We ran PBEsol calculations in the unnamed plane-wave code for 7 iodine-doped crystals that contain sulfur, and the table gives their substitution energy and distance to the site's neighbours.

| crystal | crystal structure | defect | substitution energy (eV) | mean distance to neighbours (Å) |
|---|---|---|---|---|
| Sb4Te3S3 | – | I-doped, sheet, cell of 20 atoms | 0.3 | 3.22 |
| Cd5Te2SeS2 | R3m | I-doped, cell of 30 atoms | 0.7 | 3.03 |
| ZnHgSeS | Pmm2 | I-doped, cell of 32 atoms | 0.7 | 2.90 |
| Cu2ZnSnS4 | I-4 | I-doped, cell of 32 atoms | 1.0 | 2.78 |
| NaCrS2 | R-3m | I-doped, cell of 28 atoms | 1.7 | 2.77 |
| Cu3AsS4 | Pmn2_1 | I-doped, cell of 32 atoms | 0.8 | 2.69 |
| V5S4 | I4/m | I-doped, cell of 27 atoms | 3.0 | 2.65 |

The distance to the site's neighbours and the substitution energy tend to move in opposite directions: a larger distance to the site's neighbours usually comes with a lower substitution energy. The tendency does not hold for I-doped Cu2ZnSnS4 and I-doped Cu3AsS4. The distance to the site's neighbours of I-doped Cu2ZnSnS4 is larger, at 2.78 Å against 2.69 Å, but its substitution energy is higher: 1.0 eV against 0.8 eV. Of all entries, I-doped Sb4Te3S3 has the largest distance to the site's neighbours (3.22 Å) and I-doped V5S4 the smallest distance to the site's neighbours (2.65 Å). All defects here are neutral. Their energies are given for atoms exchanged with the pure elements.